## Band gap, formation energy and volume per atom of crystals that contain aluminium

We tabulate the band gap, formation energy and volume per atom for 10 crystals that contain aluminium. Every entry was calculated. The method is PW91, and the program is SIESTA 5.4.2.

| crystal | structure | band gap (eV) | formation energy (eV/atom) | volume per atom (Å³) |
|---|---|---|---|---|
| AlGaO3 | Cm | 2.8 | -2.44 | 10.329 |
| LaAlBi2O6 | R3 | 2.7 | -2.13 | 14.913 |
| AlCuO2 | R3m | 0.0 | -1.67 | 11.512 |
| Zr4AlN3 | P6_3/mmc | 0.0 | -1.65 | 14.377 |
| Y2Al3In3N8 | R-3m | 1.4 | -0.80 | 11.882 |
| Al2NiRu | P4/mmm | 0.0 | -0.71 | 12.934 |
| AlNi | CsCl type | 0.0 | -0.68 | 12.137 |
| Al3In2Sb4P | R3m | 0.0 | -0.19 | 30.873 |
| AlB2 | P6/mmm | 0.0 | -0.08 | 8.733 |
| Al2CuAg | Imm2 | 0.0 | -0.07 | 15.423 |

Al2CuAg has the highest formation energy in the table, at -0.07 eV/atom. AlGaO3 has the lowest, at -2.44 eV/atom. Crystals with a larger band gap mostly have a lower formation energy. This is a tendency, not a strict rule. Y2Al3In3N8 and AlCuO2 go against this tendency. Y2Al3In3N8 has the larger band gap, 1.4 eV against 0.0 eV. Yet its formation energy is higher, -0.80 eV/atom against -1.67 eV/atom. Measured band gaps are usually larger than those from PW91.